The values in this table are calculated minimum direct gap and effective electron mass for 6 crystals that contain bromine, obtained with PBE as implemented in Quantum ESPRESSO. Geometries were taken from a prior relaxation with PBEsol. The mean atomic mass is taken from the formula rather than from the calculations.

| crystal | structure | minimum direct gap (eV) | electron mass (mₑ) | mean atomic mass (u) |
|---|---|---|---|---|
| TlBiBr4 | Cmmm | 1.3 | 0.39 | 122 |
| CsPbBr3 | Amm2 | 1.8 | 0.23 | 116 |
| Rb5Br2Cl3 | Immm | 4.6 | 0.40 | 69 |
| CaBr2 | Pnnm | 4.6 | 0.80 | 67 |
| Cs5Br2Cl3 | Cmmm | 4.9 | 0.33 | 93 |
| Li4BrCl3 | C2/m | 5.7 | 0.45 | 27 |

The minimum direct gap and the mean atomic mass tend to move in opposite directions: a larger minimum direct gap usually goes with a lower mean atomic mass. Cs5Br2Cl3 and CaBr2 go against this tendency. The minimum direct gap of Cs5Br2Cl3 is larger (4.9 eV against 4.6 eV), yet its mean atomic mass is higher: 93 u against 67 u. Li4BrCl3 has the largest minimum direct gap, 5.7 eV, while TlBiBr4 has the smallest, 1.3 eV.